Using PBEsol in the unnamed code, we computed the work function and net spin moment per atom of 14 films that contain manganese. The table summarizes what came out.

| crystal | crystal structure | film | work function (eV) | net moment per atom (μB) |
|---|---|---|---|---|
| MnFe5(100) | C2/m | 13.6 Å | 4.37 | 1.954 |
| Mn2Fe3Ni5(101) | – | 10 Å, Mn at the surface | 4.89 | 1.752 |
| Mn3Fe3Sn2(0001) | – | 8 Å, Fe at the surface | 4.73 | 1.360 |
| Mn3As2(010) | C2/m | 6.9 Å | 4.48 | 1.334 |
| MnCoF4(100) | Cmmm | 6.7 Å | 5.28 | 1.286 |
| Mn5Pd3Pt2Ge5(10-10) | – | 10 Å, Pt at the surface | 4.76 | 1.191 |
| MnNi2Sn(110) | Heusler | 8.4 Å | 4.52 | 1.078 |
| ThMn2Ge2(100) | I4/mmm | 4.0 Å | 4.24 | 0.860 |
| MnP(100) | Pnma | 7.7 Å | 4.90 | 0.823 |
| MnFeB2(100) | – | 7 Å, Fe at the surface | 4.84 | 0.778 |
| HfMnGe(10-10) | P-62m | 5.7 Å | 3.81 | 0.725 |
| YMn2GeC(100) | Cmcm | 3.7 Å | 4.00 | 0.701 |
| MnGa2Ni4Re(100) | – | 8 Å, Re at the surface | 4.99 | 0.574 |
| TiMnRhGe(110) | F-43m | 6.3 Å | 4.52 | 0.451 |

No clear trend links work function to net spin moment per atom in this set of crystals. With almost equal work function, 4.48 eV for Mn3As2(010) and 4.52 eV for TiMnRhGe(110), the two crystals still differ clearly in net spin moment per atom, at 1.334 μB and 0.451 μB.